# Data set on crystals of space group I-42d that contain tellurium: lattice parameter a and bulk modulus

In the table, 7 crystals of space group I-42d that contain tellurium are listed together with their lattice parameter a and bulk modulus, obtained from LDA calculations performed in SIESTA.

\begin{tabular}{lrr}
\hline
crystal & a (Å) & bulk modulus (GPa) \\
\hline
GaAuTe2 & 6.188 & 61.1 \\
AlAgTe2 & 6.223 & 58.1 \\
AlAuTe2 & 6.180 & 62.4 \\
TlCuTe2 & 6.226 & 49.0 \\
GaAgTe2 & 6.220 & 57.9 \\
HgCdTe2 & 6.440 & 49.0 \\
AgInTe2 & 6.367 & 52.5 \\
\hline
\end{tabular}

When the crystals are compared in pairs, the one with the larger lattice parameter a usually has the lower bulk modulus. Compare AlAgTe2 and GaAgTe2: the lattice parameter a is larger for AlAgTe2 (6.223 Å against 6.220 Å), whereas the bulk modulus of AlAgTe2 is higher (58.1 GPa against 57.9 GPa). This does not follow the tendency.